Using VASP with r2SCAN, I calculated the effective hole mass and volume per atom of 9 crystals that contain phosphorus, and these are the values.

| crystal | structure | hole mass (mₑ) | volume per atom (Å³) |
|---|---|---|---|
| GaAlP2 | R3m | 0.283 | 20.7 |
| AlGaAsP | Cm | 0.254 | 21.5 |
| Al2PN | P-4m2 | 0.486 | 14.8 |
| Ga3As2P | Imm2 | 0.158 | 21.9 |
| Zn4Sn4SbP7 | P1 | 0.167 | 23.6 |
| Al3In2As3P2 | R3m | 0.271 | 24.0 |
| Al5AsP3N | R3m | 0.365 | 18.8 |
| Cs3P2BrCl8 | C2/m | 0.958 | 30.9 |
| Ga4AsP3 | I-42m | 0.203 | 20.8 |

I find no clear link between the effective hole mass and the volume per atom in this set. Averaged over the 5 crystals that contain aluminium, the volume per atom is 20.0 Å³, against 24.3 Å³ for the rest. Cs3P2BrCl8 has the largest volume per atom in the table (30.9 Å³), and Al2PN has the smallest volume per atom (14.8 Å³).